**A worked example: band gap and electron affinity in films that contain oxygen**

We calculated the band gap and electron affinity of 9 films that contain oxygen with PBE+D3(BJ), running the calculations in Quantum ESPRESSO. The table gathers the results. The geometry of each crystal comes from an earlier relaxation with PBE, a separate method.

| crystal | crystal structure | film | band gap (eV) | electron affinity (eV) |
|---|---|---|---|---|
| GeO2(100) | rutile | 9.0 Å | 1.965 | 6.414 |
| GeSnO4(100) | Pmn2_1 | 9.3 Å | 0.382 | 6.314 |
| SnO2(001) | – | 8 Å, Sn at the surface | 0.471 | 5.960 |
| CdO(110) | zinc blende | 14.6 Å | 0.351 | 5.305 |
| MgZnO2(11-20) | P3m1 | 4.9 Å | 2.214 | 3.495 |
| Sr2CuO3(010) | Immm | 8.0 Å | 0.621 | 2.973 |
| MgO(001) | rock salt | 8.5 Å | 3.544 | 1.704 |
| LaClO(100) | P4/nmm | 10.3 Å | 4.034 | 1.574 |
| CsRbO(11-20) | – | 8 Å, Rb at the surface | 0.372 | 1.457 |

For band gap, the table runs from 0.351 eV for CdO(110) up to 4.034 eV for LaClO(100). Plotting band gap against electron affinity for these crystals would give no clear trend. GeO2(100) and GeSnO4(100) have nearly the same electron affinity, 6.414 eV and 6.314 eV, but clearly different band gap: 1.965 eV against 0.382 eV.